A table of mean nearest-neighbour distance, surface energy and density of states near the Fermi level for films with (110) faces

For 9 films with (110) faces, the mean nearest-neighbour distance, surface energy and density of states near the Fermi level were calculated with r2SCAN using the unnamed code, and the results are given below.

```json
[
  {"crystal": "ZrAg5(110)", "crystal structure": "P4/mmm", "film": "6.2 Å", "mean nearest-neighbour distance (Å)": 2.865, "surface energy (J/m²)": 1.2, "DOS within 0.2 eV of the Fermi level (states/eV per atom)": 0.5},
  {"crystal": "Nb8In(110)", "crystal structure": "I4/mmm", "film": "6.9 Å", "mean nearest-neighbour distance (Å)": 2.787, "surface energy (J/m²)": 2.6, "DOS within 0.2 eV of the Fermi level (states/eV per atom)": 1.4},
  {"crystal": "Pt(110)", "crystal structure": "fcc", "film": "12.5 Å", "mean nearest-neighbour distance (Å)": 2.704, "surface energy (J/m²)": 2.1, "DOS within 0.2 eV of the Fermi level (states/eV per atom)": 1.7},
  {"crystal": "Mo(110)", "crystal structure": "bcc", "film": "11.2 Å", "mean nearest-neighbour distance (Å)": 2.652, "surface energy (J/m²)": 3.1, "DOS within 0.2 eV of the Fermi level (states/eV per atom)": 0.7},
  {"crystal": "ThSi2(110)", "crystal structure": "I4_1/amd", "film": "4.3 Å", "mean nearest-neighbour distance (Å)": 2.622, "surface energy (J/m²)": 1.1, "DOS within 0.2 eV of the Fermi level (states/eV per atom)": 0.5},
  {"crystal": "MnAl2Ni(110)", "crystal structure": "P4/mmm", "film": "7.9 Å", "mean nearest-neighbour distance (Å)": 2.468, "surface energy (J/m²)": 1.7, "DOS within 0.2 eV of the Fermi level (states/eV per atom)": 0.5},
  {"crystal": "Al2CoNi(110)", "crystal structure": "P4/mmm", "film": "11.9 Å", "mean nearest-neighbour distance (Å)": 2.422, "surface energy (J/m²)": 2.0, "DOS within 0.2 eV of the Fermi level (states/eV per atom)": 0.5},
  {"crystal": "Hf2TiC3(110)", "crystal structure": "I4/mmm", "film": "9.1 Å", "mean nearest-neighbour distance (Å)": 2.199, "surface energy (J/m²)": 1.8, "DOS within 0.2 eV of the Fermi level (states/eV per atom)": 0.1},
  {"crystal": "IrO2(110)", "crystal structure": "rutile", "film": "9.6 Å", "mean nearest-neighbour distance (Å)": 1.950, "surface energy (J/m²)": 1.8, "DOS within 0.2 eV of the Fermi level (states/eV per atom)": 0.6}
]
```

Crystals with a higher density of states near the Fermi level mostly have a higher surface energy as well. ZrAg5(110) and Hf2TiC3(110) break the pattern. The density of states near the Fermi level is 0.5 states/eV per atom for ZrAg5(110) and 0.1 states/eV per atom for Hf2TiC3(110), yet the surface energy of ZrAg5(110), 1.2 J/m², is lower than the 1.8 J/m² of Hf2TiC3(110). The comparison of Pt(110) and Mo(110) gives one more exception. For Pt(110), the density of states near the Fermi level is 1.7 states/eV per atom and the surface energy is 2.1 J/m², while for Mo(110) they are 0.7 states/eV per atom and 3.1 J/m², so here the higher density of states near the Fermi level comes with a surface energy that is lower. Among these crystals, the density of states near the Fermi level is highest for Pt(110) (1.7 states/eV per atom) and lowest for Hf2TiC3(110) (0.1 states/eV per atom).